### Table of density and lattice parameter a for crystals of space group P422 that contain copper

The table lists the density and lattice parameter a of 8 crystals of space group P422 that contain copper, as calculated with PBEsol in VASP 6.6.1. The mean atomic mass is derived from the chemical formula rather than from the calculations.

| crystal | density (g/cm³) | mean atomic mass (u) | a (Å) |
|---|---|---|---|
| In8Cu2AgAu | 9.1 | 112.54 | 6.731 |
| In8CoCuPd2 | 9.0 | 104.49 | 6.521 |
| In8NiCuAg2 | 8.6 | 104.71 | 6.671 |
| Al8Cu2PtIr | 6.7 | 60.85 | 6.063 |
| Al8CoCu2Rh | 4.9 | 42.07 | 5.916 |
| TiAl8Cu2Rh | 4.4 | 41.14 | 6.129 |
| TiAl8CoCu2 | 4.2 | 37.48 | 6.075 |
| TiAl8NiCu2 | 4.1 | 37.46 | 6.054 |

Crystals with a higher mean atomic mass mostly have a larger lattice parameter a as well. Not all crystals follow this pattern. For Al8Cu2PtIr, the mean atomic mass is 60.85 u and thus higher than the 41.14 u of TiAl8Cu2Rh, while the lattice parameter a of Al8Cu2PtIr (6.063 Å) is smaller than that of TiAl8Cu2Rh (6.129 Å). Of the listed crystals, In8Cu2AgAu has the largest lattice parameter a, at 6.731 Å, and Al8CoCu2Rh the smallest, at 5.916 Å. A mean lattice parameter a of 6.641 Å is found for the 3 crystals that contain indium. For the others, the mean is 6.047 Å. Calculations of this kind leave open whether all of these crystals can be made, and some of them exist only on paper.